The following table gives the band gap and electron affinity for 11 films with (11-20) faces. Every entry is the result of a PBE calculation performed with CP2K. I did not relax the structures with the method used for the properties but beforehand, with PBEsol.

| crystal | crystal structure | film | band gap (eV) | electron affinity (eV) |
|---|---|---|---|---|
| K4TeSe(11-20) | R-3m | 8.3 Å | 1.68 | 2.069 |
| TaGe2Sb(11-20) | R3m | 3.7 Å | 0.51 | 4.329 |
| GaInSbP(11-20) | R3m | 8.5 Å | 0.99 | 3.828 |
| K4HgP2(11-20) | R-3m | 11.2 Å | 0.63 | 2.041 |
| Cd2AsBr(11-20) | P3m1 | 8.3 Å | 0.41 | 4.485 |
| InN(11-20) | wurtzite | 7.1 Å | 0.58 | 4.843 |
| CdPbSeS(11-20) | R3m | 4.2 Å | 1.70 | 3.475 |
| LiAlO2(11-20) | R-3m | 7.0 Å | 3.28 | 2.448 |
| Hg5Te2Se2S(11-20) | R3m | 8.8 Å | 0.79 | 4.271 |
| Al2AsP(11-20) | P3m1 | 11.8 Å | 1.61 | 3.935 |
| Si5Ge(11-20) | P3m1 | 3.9 Å, H-capped | 2.18 | 2.903 |

No crystal in the table exceeds InN(11-20) in electron affinity (4.843 eV), and none falls below K4HgP2(11-20) (2.041 eV). There is a tendency, though not a strict one, for the electron affinity to decrease as the band gap increases. A counterexample: CdPbSeS(11-20) (band gap 1.70 eV, electron affinity 3.475 eV) and K4HgP2(11-20) (band gap 0.63 eV, electron affinity 2.041 eV). The band gap of CdPbSeS(11-20) is larger, yet its electron affinity is larger.